I calculated the mean nearest-neighbour distance and surface energy of 19 films that contain rhodium with PET-OMat-S in UPET, and the results are in the table below.

\begin{tabular}{lrrrr}
\hline
crystal & crystal structure & film & mean nearest-neighbour distance (Å) & surface energy (J/m²) \\
\hline
Co2RhRu2(11-20) & R3m & 5.2 Å & 2.4518 & 2.466 \\
Al2RhOs(110) & Heusler & 12.7 Å & 2.5796 & 2.183 \\
ZnRhIrGe(110) & F-43m & 6.5 Å & 2.5780 & 1.065 \\
Co2Rh(10-10) & CdI2 type & 6.8 Å & 2.4119 & 2.291 \\
Al4CoRh2Ru(110) & P4mm & 4.2 Å & 2.5081 & 2.037 \\
RhMo(11-20) & WC type & 5.5 Å & 2.5991 & 2.502 \\
Rh5Ru(100) & C2/m & 11.3 Å & 2.6446 & 2.404 \\
RhRu5(100) & C2/m & 19.6 Å & 2.6285 & 2.508 \\
Al2RhIr(110) & P4/mmm & 8.4 Å & 2.5568 & 1.793 \\
Al2RhRu(110) & P4/mmm & 6.3 Å & 2.5703 & 2.048 \\
HfRh3(111) & Cu3Au type & 9.1 Å & 2.7042 & 1.935 \\
TiAlCoRh(110) & P4mm & 6.4 Å & 2.4989 & 1.757 \\
Al4CoRh(11-20) & R-3m & 4.1 Å & 2.3543 & 1.363 \\
Al2CuRh(110) & P4/mmm & 6.3 Å & 2.5602 & 1.319 \\
Pt2Rh(0001) & CdI2 type & 13.6 Å & 2.7339 & 1.318 \\
YRh2Si2(100) & I4/mmm & 6.0 Å & 2.5022 & 1.832 \\
RhRu(11-20) & R-3m & 8.0 Å & 2.5781 & 2.578 \\
Rh2SiGe(100) & Pmn2\_1 & 6.4 Å & 2.3771 & 1.435 \\
RhTe2(100) & Pnnm & 8.1 Å & 2.5778 & 0.761 \\
\hline
\end{tabular}

The lowest surface energy belongs to RhTe2(100), at 0.761 J/m². The highest belongs to RhRu(11-20), at 2.578 J/m². Knowing the mean nearest-neighbour distance of one of these crystals doesn't tell you much about its surface energy.